## Computed volume per atom and density of states near the Fermi level of crystals of two elements

The table below covers 18 crystals of two elements. Its columns give the volume per atom and density of states near the Fermi level. None of these values was measured. They come from PBE calculations in VASP.

```
crystal	structure	volume per atom (Å³)	DOS within 0.2 eV of the Fermi level (states/eV per atom)
CsRb	P4/mmm	103.1	0.99
In5Bi3	R3m	30.9	0.50
GaSb	rock salt	24.4	0.59
Sc3Tl	Cu3Au type	23.3	2.02
YPt	Pnma	22.3	0.60
Si4Ge3	C2/m	19.9	0.34
In3Au7	C2	19.4	0.28
BeTe	rock salt	19.3	0.31
CrP	zinc blende	18.6	0.58
SnC6	P6/mmm	17.2	0.25
Pt2Ru3	P-3m1	16.6	1.41
TaCu	P4/nmm	15.4	0.94
Ta2N	CdI2 type	13.6	0.39
ZrC	rock salt	13.1	0.15
Zn2Be	Amm2	12.6	0.20
Ni2Pd	CdI2 type	12.6	1.69
Co5Pd	P-6m2	11.7	0.94
Co5Cu3	Pmm2	11.3	0.93
```

In this table, the volume per atom and the density of states near the Fermi level show no clear relation. Sc3Tl has the highest density of states near the Fermi level in the table, at 2.02 states/eV per atom. ZrC has the lowest density of states near the Fermi level, at 0.15 states/eV per atom.